### Crystals of space group P-62m: transverse speed of sound, bulk modulus and longitudinal speed of sound

Using the unnamed code with PBEsol, the transverse speed of sound, bulk modulus and longitudinal speed of sound were calculated for 12 crystals of space group P-62m, and the results are collected below.

```
crystal      transverse speed of sound (km/s)  bulk modulus (GPa)  longitudinal speed of sound (km/s)
Cd6SeS5                                 1.573                  80                                 4.0
ThAlRh                                  2.137                 128                                 4.3
Ca3Ag3SbAs2                             2.540                  67                                 4.4
ScIrAs                                  2.740                 179                                 5.2
Ta2RuN3                                 2.787                 335                                 6.0
TiTaGe                                  2.899                 182                                 5.4
TaPdSi                                  2.988                 222                                 5.5
ZrPdSi                                  3.261                 175                                 6.1
TiTaSi                                  3.277                 191                                 5.9
NbPdSi                                  3.509                 212                                 6.4
Fe6Si2B                                 3.739                 222                                 7.0
Hf2NbMo3N6                              4.354                 329                                 7.5
```

A higher longitudinal speed of sound is, for the most part, accompanied by a higher bulk modulus. ZrPdSi and TaPdSi run against this tendency. The longitudinal speed of sound of ZrPdSi is higher (6.1 km/s against 5.5 km/s), yet its bulk modulus is lower (175 GPa against 222 GPa).

A close agreement in longitudinal speed of sound between Ta2RuN3 (6.0 km/s) and TiTaSi (5.9 km/s) is not reflected in their bulk modulus, which is 335 GPa for Ta2RuN3 and 191 GPa for TiTaSi. The highest bulk modulus in the table belongs to Ta2RuN3 (335 GPa). The lowest belongs to Ca3Ag3SbAs2 (67 GPa).